**Poisson's ratio, elastic constant C11 and minimum optical phonon frequency of crystals that contain titanium, calculated values**

Calculated Poisson's ratio, elastic constant C11 and minimum optical phonon frequency of 13 crystals that contain titanium are collected in the table. All values were obtained with SevenNet-0 in SevenNet 0.13.0.

| crystal | Poisson's ratio | C11 (GPa) | min. optical phonon at Γ (cm⁻¹) |
|---|---|---|---|
| Ti2CoNi2Si4 (P3m1) | 0.4519 | 211.0 | 57.84 |
| TiAlCoIr (P4mm) | 0.3882 | 251.2 | 122.01 |
| TiSn3Te8 (R-3m) | 0.3721 | 19.5 | 19.65 |
| Ti2Si3C5 (P3m1) | 0.3704 | 322.6 | 64.58 |
| ZrTiMoN3 (I4mm) | 0.3687 | 384.4 | 54.34 |
| Ti4CrN5 (R-3m) | 0.3602 | 389.8 | 79.19 |
| TiMo2CN2 (P-6m2) | 0.3555 | 403.7 | 110.80 |
| La2TiBiO6 (R3) | 0.3368 | 150.5 | 61.00 |
| TiCrC2 (R-3m) | 0.3290 | 368.3 | 65.67 |
| Ti2TaSi2 (P4/mbm) | 0.3071 | 275.6 | 66.58 |
| Ti3CN2 (P-3m1) | 0.2760 | 488.2 | 140.75 |
| TiSiO4 (P-42_1m) | 0.2691 | 317.1 | 157.77 |
| Ti2CN (P4/mmm) | 0.2507 | 475.9 | 197.56 |

Of the crystals in the table, Ti2CN has the highest minimum optical phonon frequency (197.56 cm⁻¹) and TiSn3Te8 the lowest minimum optical phonon frequency (19.65 cm⁻¹). A higher Poisson's ratio is, in most cases, accompanied by a lower minimum optical phonon frequency. Compared with La2TiBiO6, TiAlCoIr has a higher Poisson's ratio (0.3882 against 0.3368) but a higher minimum optical phonon frequency (122.01 cm⁻¹ against 61.00 cm⁻¹), contrary to the trend.